## Maximum atomic spin moment and maximum gap near the Fermi level of point defects in crystals that contain indium

This table covers 8 point defects in crystals that contain indium. Their maximum atomic spin moment and maximum gap near the Fermi level were calculated with PBE using ABINIT 10.8.3.

```
crystal     crystal structure                            defect  max. spin moment of an atom (μB)  max. gap near the Fermi level (eV)
Al2GaInO6                  R3      In vacancy, cell of 39 atoms                             0.492                                 2.7
AlInO3                    R3c  F interstitial, cell of 41 atoms                             0.155                                 2.2
Al3Ga2InP6               P31m      Al vacancy, cell of 35 atoms                             0.092                                 1.3
GaInO3                    R-3      Ga vacancy, cell of 39 atoms                             0.377                                 1.3
Sc2AlInN4                C2/m        Pb-doped, cell of 32 atoms                             0.119                                 0.7
AlGaInN3                   Cm        Pb-doped, cell of 36 atoms                             0.120                                 0.6
Al2Ga3InN6                 Cm  N interstitial, cell of 25 atoms                             0.504                                 0.6
YSc2InN4                 Pmm2  N interstitial, cell of 33 atoms                             0.262                                 0.5
```

The In vacancy in Al2GaInO6 shows the largest maximum gap near the Fermi level in the table (2.7 eV), while the N interstitial in YSc2InN4 shows the smallest (0.5 eV). In this set, the maximum gap near the Fermi level does not follow the maximum atomic spin moment in any recognizable way. A mean maximum gap near the Fermi level of 2.1 eV holds for the 3 crystals that contain oxygen. For the remaining crystals it is 0.7 eV.